I calculated the volume per atom, density and band gap of 6 crystals of space group Cmmm with PBEsol+D3, using SIESTA, and put the results in the table below.

| crystal | volume per atom (Å³) | density (g/cm³) | band gap (eV) |
|---|---|---|---|
| SiGeO4 | 8.675 | 5.3 | 2.7 |
| Mg5ZnO6 | 9.352 | 4.2 | 2.9 |
| ZnCdF4 | 13.248 | 5.3 | 3.1 |
| BaSrO4 | 14.891 | 5.4 | 2.4 |
| Mg5ZnS6 | 17.126 | 3.1 | 1.5 |
| Mg5ZnSe6 | 19.776 | 4.6 | 0.9 |

I get the largest band gap for ZnCdF4, 3.1 eV, and the smallest band gap for Mg5ZnSe6, 0.9 eV. In general, the band gap goes down as the volume per atom goes up. Where the volume per atom is larger, the band gap tends to be smaller. I'd point to ZnCdF4 and SiGeO4 as one exception. The volume per atom is 13.248 Å³ for ZnCdF4 and 8.675 Å³ for SiGeO4, while the band gap is 3.1 eV for ZnCdF4 and 2.7 eV for SiGeO4, so the band gap of ZnCdF4 is larger despite its larger volume per atom. In the series Mg5ZnO6 2.9 eV, Mg5ZnS6 1.5 eV, Mg5ZnSe6 0.9 eV, where only one element changes down a group, the band gap decreases each time.